# Calculated elastic constant C11, Debye temperature, elastic constant C12 and Young's modulus of crystals of two elements

Calculations with rSCAN, carried out in GPAW, give the elastic constant C11, Debye temperature, elastic constant C12 and Young's modulus of the 17 crystals of two elements listed below.

```json
[
  {"crystal": "AlN", "structure": "rock salt", "C11 (GPa)": 474.63, "elastic Debye temperature (K)": 1238, "C12 (GPa)": 182.42, "Young's modulus (GPa)": 562},
  {"crystal": "AlNi", "structure": "CsCl type", "C11 (GPa)": 225.54, "elastic Debye temperature (K)": 529, "C12 (GPa)": 151.60, "Young's modulus (GPa)": 206},
  {"crystal": "GaP", "structure": "zinc blende", "C11 (GPa)": 144.62, "elastic Debye temperature (K)": 449, "C12 (GPa)": 65.45, "Young's modulus (GPa)": 140},
  {"crystal": "AlAs", "structure": "zinc blende", "C11 (GPa)": 117.17, "elastic Debye temperature (K)": 407, "C12 (GPa)": 55.42, "Young's modulus (GPa)": 113},
  {"crystal": "BaO", "structure": "rock salt", "C11 (GPa)": 137.35, "elastic Debye temperature (K)": 308, "C12 (GPa)": 45.21, "Young's modulus (GPa)": 101},
  {"crystal": "BaS", "structure": "rock salt", "C11 (GPa)": 99.75, "elastic Debye temperature (K)": 257, "C12 (GPa)": 16.82, "Young's modulus (GPa)": 66},
  {"crystal": "InAs", "structure": "zinc blende", "C11 (GPa)": 82.19, "elastic Debye temperature (K)": 249, "C12 (GPa)": 44.09, "Young's modulus (GPa)": 75},
  {"crystal": "BaSe", "structure": "rock salt", "C11 (GPa)": 88.53, "elastic Debye temperature (K)": 217, "C12 (GPa)": 13.58, "Young's modulus (GPa)": 58},
  {"crystal": "PbSe", "structure": "rock salt", "C11 (GPa)": 128.15, "elastic Debye temperature (K)": 206, "C12 (GPa)": 13.26, "Young's modulus (GPa)": 75},
  {"crystal": "BaCl2", "structure": "fluorite", "C11 (GPa)": 55.56, "elastic Debye temperature (K)": 200, "C12 (GPa)": 21.08, "Young's modulus (GPa)": 34},
  {"crystal": "PbTe", "structure": "rock salt", "C11 (GPa)": 113.66, "elastic Debye temperature (K)": 184, "C12 (GPa)": 5.94, "Young's modulus (GPa)": 65},
  {"crystal": "CuCl", "structure": "zinc blende", "C11 (GPa)": 64.88, "elastic Debye temperature (K)": 180, "C12 (GPa)": 54.86, "Young's modulus (GPa)": 25},
  {"crystal": "BaTe", "structure": "rock salt", "C11 (GPa)": 72.14, "elastic Debye temperature (K)": 178, "C12 (GPa)": 9.17, "Young's modulus (GPa)": 45},
  {"crystal": "RbBr", "structure": "rock salt", "C11 (GPa)": 34.25, "elastic Debye temperature (K)": 141, "C12 (GPa)": 3.62, "Young's modulus (GPa)": 18},
  {"crystal": "TlCl", "structure": "rock salt", "C11 (GPa)": 49.52, "elastic Debye temperature (K)": 110, "C12 (GPa)": 9.35, "Young's modulus (GPa)": 18},
  {"crystal": "TlBr", "structure": "rock salt", "C11 (GPa)": 44.88, "elastic Debye temperature (K)": 101, "C12 (GPa)": 7.06, "Young's modulus (GPa)": 18},
  {"crystal": "TlI", "structure": "rock salt", "C11 (GPa)": 40.33, "elastic Debye temperature (K)": 96, "C12 (GPa)": 4.03, "Young's modulus (GPa)": 17}
]
```

The Debye temperature spans from 96 K for TlI up to 1238 K for AlN. A tendency can be seen for the Young's modulus to be higher in crystals whose Debye temperature is higher. An exception to the tendency is found in BaS and PbSe, where the Debye temperature is higher for BaS (257 K versus 206 K) while the Young's modulus of BaS is lower (66 GPa versus 75 GPa).